# Crystals that contain palladium, calculated Fermi velocity and density

We ran r2SCAN+rVV10 calculations in the unnamed plane-wave code for 9 crystals that contain palladium. The table shows the resulting Fermi velocity and density.

\begin{tabular}{lrrr}
\hline
crystal & structure & mean Fermi velocity (×10⁵ m/s) & density (g/cm³) \\
\hline
CuPd & CsCl type & 3.4 & 10.81 \\
PdIrO2 & R-3m & 4.4 & 11.02 \\
PdRu3 & Cu3Au type & 5.4 & 12.43 \\
LiPd2Sn & Heusler & 9.3 & 9.13 \\
InCuPd2 & P4/mmm & 6.8 & 10.80 \\
AlPd & CsCl type & 10.5 & 7.86 \\
PdRuO2 & R-3m & 3.1 & 8.77 \\
AuPd2Sn & Heusler & 10.2 & 13.23 \\
LiPd & CsCl type & 8.1 & 7.38 \\
\hline
\end{tabular}

The table shows no clear link between Fermi velocity and density. The highest density in the table belongs to AuPd2Sn, at 13.23 g/cm³. The lowest belongs to LiPd, at 7.38 g/cm³.